## Films with (010) faces: surface energy, electron affinity and band gap

The table below lists the surface energy, electron affinity and band gap of 8 films with (010) faces, calculated with PBEsol in SIESTA 5.4.2.

```
crystal,crystal structure,film,surface energy (J/m²),electron affinity (eV),band gap (eV)
PtGeO3(010),Cc,5.9 Å,1.43,5.50,0.37
Ge3SnTe4(010),Cm,8.4 Å,0.34,4.01,0.52
Ca2ZrSnS6(010),P2_1/c,10.5 Å,0.62,5.16,0.85
Ti2N2O(010),Cmc2_1,12.0 Å,1.47,2.33,2.09
Ga3InSbAs3(010),Cm,8.3 Å,0.57,3.84,0.99
LaTaO4(010),C2/c,11.4 Å,1.29,2.82,3.80
Ge2TeS(010),Cm,8.0 Å,0.33,4.07,0.76
Y2AlGaN4(010),Cm,7.0 Å,0.99,1.74,1.74
```

In general, the larger the band gap, the smaller the electron affinity, although the trend is not strict. The trend does not hold for every pair. Ca2ZrSnS6(010) has the larger band gap (0.85 eV against 0.52 eV), yet its electron affinity is larger than that of Ge3SnTe4(010) (5.16 eV against 4.01 eV).